## Surface energy and mean nearest-neighbour distance of films that contain indium

For 10 films that contain indium, the table gives surface energy and mean nearest-neighbour distance as calculated with MACE-MPA-0 in MACE 0.3.16.

| crystal | crystal structure | film | surface energy (J/m²) | mean nearest-neighbour distance (Å) |
|---|---|---|---|---|
| Sc2InN3(10-10) | P-3m1 | 5.6 Å | 2.161 | 2.029 |
| InAlN2(110) | I-42d | 9.9 Å | 1.688 | 1.930 |
| ScInO3(11-20) | R3m | 6.8 Å | 0.909 | 2.037 |
| Ga3In2As5(100) | C2 | 13.8 Å | 0.706 | 2.561 |
| In2Ni3Bi2(001) | C2/m | 15.4 Å | 0.564 | 2.619 |
| LaZn2InAs(100) | P4/nmm | 9.4 Å | 0.468 | 2.746 |
| In3SbAsP(010) | Imm2 | 8.7 Å | 0.433 | 2.642 |
| GaInSbAs(11-20) | P3m1 | 6.6 Å | 0.398 | 2.548 |
| InAlSb2(11-20) | P3m1 | 11.2 Å | 0.397 | 2.718 |
| In2SbAs(11-20) | R-3m | 6.2 Å | 0.394 | 2.832 |

Of all entries, In2SbAs(11-20) has the largest mean nearest-neighbour distance (2.832 Å) and InAlN2(110) the smallest (1.930 Å). Crystals with a higher surface energy mostly have a smaller mean nearest-neighbour distance. Against this tendency, In2Ni3Bi2(001) has a higher surface energy than GaInSbAs(11-20) (0.564 J/m² against 0.398 J/m²) and yet a larger mean nearest-neighbour distance (2.619 Å against 2.548 Å).